### Computed substitution energy and change in volume per atom for point defects in crystals that contain oxygen

The following table gives substitution energy and change in volume per atom for 8 point defects in crystals that contain oxygen. The values were obtained with PBEsol, as implemented in the unnamed plane-wave code.

| crystal | crystal structure | defect | substitution energy (eV) | change in volume (%) |
|---|---|---|---|---|
| PbTiO3 | P4mm | Ge-doped, cell of 40 atoms | 0.48 | 1.37 |
| AlAgO2 | Pna2_1 | Pb-doped, cell of 32 atoms | 6.34 | 4.32 |
| ReWO6 | Pmma | N-doped, cell of 32 atoms | 4.10 | 0.56 |
| MgSnO2 | P2_1/m | Sb-doped, cell of 32 atoms | 1.35 | -1.74 |
| MgZn3O4 | Cm | Ga-doped, −2.4% biaxial strain in the (11-20) plane, cell of 32 atoms | -0.10 | 0.53 |
| ZnCdO2 | P-4m2 | Mg-doped, cell of 32 atoms | -2.39 | 0.10 |
| MoO3 | P2_1/c | Ir-doped, cell of 32 atoms | 6.38 | -2.84 |
| ZnGa2O4 | spinel | Al-doped, cell of 28 atoms | -1.42 | 0.66 |

In this table, the substitution energy and the change in volume per atom show no clear relation. With nearly equal substitution energy, 6.34 eV for Pb-doped AlAgO2 and 6.38 eV for Ir-doped MoO3, the two crystals still differ clearly in change in volume per atom, 4.32 % compared with -2.84 %. The 3 crystals that contain zinc have a mean substitution energy of -1.30 eV. For the others, the mean is 3.73 eV. Defect energies are for neutral defects, with atoms exchanged against the pure elements.